Calculated density, maximum zone-centre phonon frequency without LO shift and lattice parameter a of crystals with the rock-salt structure

The table below lists the density, maximum zone-centre phonon frequency without LO shift and lattice parameter a of 13 crystals with the rock-salt structure, as calculated with MACE-MPA-0 in MACE. The mean atomic mass listed in the table is obtained from the formula and not from the calculations.

```
crystal	density (g/cm³)	max. phonon at Γ, no LO shift (cm⁻¹)	mean atomic mass (u)	a (Å)
AlAs	4.610	173.82	50.95	5.2756
TaGe	11.761	193.50	126.79	5.2319
LiH	0.827	666.32	3.97	3.9973
TiSi	3.915	356.70	37.98	5.0508
ZrS	5.703	227.40	61.64	5.2364
MgTe	4.701	106.62	75.95	5.9875
NbC	7.636	429.39	52.46	4.5023
PbTe	7.859	33.47	167.40	6.5652
GaAs	6.336	107.22	72.32	5.3326
InAs	6.734	94.04	94.87	5.7200
LaS	5.593	226.21	85.48	5.8776
GdN	9.149	134.07	85.63	4.9912
LaBi	7.768	100.28	173.94	6.6754
```

A tendency is apparent: where the mean atomic mass is higher, the density is usually higher as well. This does not hold for LaS and NbC. The mean atomic mass is 85.48 u for LaS and 52.46 u for NbC, whereas the density is 5.593 g/cm³ for LaS and 7.636 g/cm³ for NbC, so that the density of LaS is lower. Heavier atoms would by themselves make LaS denser than NbC. They occupy more space, however (25.38 Å³ per atom against 11.41 Å³), and this accounts for its lower density. Another case of this kind is found in MgTe and ZrS. The mean atomic mass of MgTe, 75.95 u, is higher than that of ZrS, 61.64 u. Nevertheless, the density of MgTe (4.701 g/cm³) is lower than that of ZrS (5.703 g/cm³). MgTe is less dense than ZrS although its atoms are heavier. The reason is that they take up more room, with a volume per atom of 26.83 Å³ against 17.95 Å³. A monotonic increase in density is seen down the group in the series AlAs 4.610 g/cm³, GaAs 6.336 g/cm³, InAs 6.734 g/cm³.